Calculations with MACE-MPA-0 in MACE 0.3.16 provided the density and volume per atom of 10 crystals of space group Pm that contain phosphorus, which are presented in the following table. The mean atomic mass is determined by the formula of each crystal and is therefore independent of the calculations.

```
crystal,density (g/cm³),volume per atom (Å³),mean atomic mass (u)
Al3InP4,2.995,22.151,39.96
Al2GaIn2As2P3,4.109,24.090,59.61
AlGa3As2P2,4.171,22.293,55.99
AlGaIn6P8,4.255,25.206,64.59
Al2Ga2Sb3P,4.458,27.452,73.71
Al2In2BiP3,4.684,25.945,73.19
Ga4AsP2N,4.709,18.943,53.72
Ga3InSbAs2P,5.004,25.988,78.32
GaIn3SbAs2P,5.176,28.745,89.60
GaIn5SbAs4P,5.194,29.207,91.35
```

The volume per atom ranges from 18.943 Å³ for Ga4AsP2N to 29.207 Å³ for GaIn5SbAs4P. The data suggest a general tendency: where the mean atomic mass is higher, the volume per atom is usually larger too. One departure from the trend concerns Ga4AsP2N and Al3InP4. With 53.72 u against 39.96 u, Ga4AsP2N has the higher mean atomic mass, but its volume per atom (18.943 Å³) is smaller than that of Al3InP4 (22.151 Å³).